I ran PBE calculations in ABINIT for 16 crystals of four elements and collected their formation energy and minimum direct gap in the table below. Mean atomic mass is taken from the formula and is not an output of the runs.

| crystal | structure | formation energy (eV/atom) | mean atomic mass (u) | minimum direct gap (eV) |
|---|---|---|---|---|
| Ba2SrHf3O9 | P4/mmm | -3.32 | 69.45 | 3.91 |
| Ba2TaBiO6 | C2/m | -2.52 | 76.06 | 2.63 |
| NaTi2BiO6 | R3 | -2.40 | 42.37 | 2.89 |
| Li6MoSiO8 | Pm | -2.29 | 18.35 | 2.69 |
| SrSn2PbO6 | I-42m | -1.73 | 62.82 | 1.71 |
| SiGeSn2O8 | I-4 | -1.70 | 38.84 | 1.39 |
| AlInCu2O4 | P2/m | -1.49 | 41.61 | 0.98 |
| Li2SnTeO6 | R3 | -1.48 | 35.62 | 1.79 |
| KLi2AuO2 | I4mm | -1.23 | 46.99 | 3.21 |
| Mg2Cd2TeSe3 | Cm | -0.86 | 79.74 | 1.02 |
| Mg2SiSnN4 | Pc | -0.71 | 31.43 | 2.21 |
| MgHgTeSe | Pmm2 | -0.60 | 107.87 | 0.38 |
| AlInCu2Se4 | P-3m1 | -0.35 | 73.10 | 0.60 |
| Ag6TeSI2 | C2 | -0.13 | 106.07 | 0.52 |
| Cd2SiSnN4 | Pc | -0.11 | 53.46 | 0.63 |
| Rb4AuIrC4 | P-3m1 | 0.09 | 77.91 | 0.56 |

I get the largest minimum direct gap for Ba2SrHf3O9, at 3.91 eV, and the smallest minimum direct gap for MgHgTeSe, at 0.38 eV. Sorting by minimum direct gap roughly reverses the order by formation energy, since larger minimum direct gaps tend to come with lower formation energies. One pair that does not fit is KLi2AuO2 (minimum direct gap 3.21 eV, formation energy -1.23 eV/atom) and SrSn2PbO6 (minimum direct gap 1.71 eV, formation energy -1.73 eV/atom). The minimum direct gap of KLi2AuO2 is larger, and still its formation energy is higher. I see the same break in the pattern for Mg2SiSnN4 compared with AlInCu2O4. Mg2SiSnN4 has a larger minimum direct gap, 2.21 eV to 0.98 eV, while its formation energy (-0.71 eV/atom) is higher than that of AlInCu2O4 (-1.49 eV/atom). Mean minimum direct gap: 2.36 eV for the 9 crystals that contain oxygen, 0.85 eV for the others.